**Calculated band gap and ionisation energy of films that contain silicon**

For 9 films that contain silicon I computed the band gap and ionisation energy with PBEsol in GPAW. The table gives the results.

| crystal | crystal structure | film | band gap (eV) | ionisation energy (eV) |
|---|---|---|---|---|
| ZnSiO3(001) | C2/m | 5.5 Å | 2.47 | 7.1 |
| SiGeN2O(001) | P2_1 | 14.4 Å | 2.79 | 6.5 |
| ZnSiN2(010) | Pna2_1 | 15.6 Å | 2.64 | 6.1 |
| MgSiAs2(110) | I-42d | 4.2 Å | 1.12 | 5.4 |
| SiGeAs2O(010) | Cc | 6.3 Å | 0.86 | 5.1 |
| SiGe(10-10) | wurtzite | 6.8 Å, H-capped | 0.97 | 4.5 |
| SiGe5(010) | Imm2 | 18.0 Å, H-capped | 0.54 | 4.3 |
| SrAl2Si2(11-20) | P-3m1 | 4.2 Å | 0.68 | 4.1 |
| Li2CdSiO4(100) | C2/m | 9.6 Å | 2.22 | 2.9 |

Crystals with a larger band gap mostly have a higher ionisation energy as well. An exception to this tendency: Li2CdSiO4(100) has a band gap of 2.22 eV, above the 0.86 eV of SiGeAs2O(010), but its ionisation energy (2.9 eV) is lower than that of SiGeAs2O(010) (5.1 eV).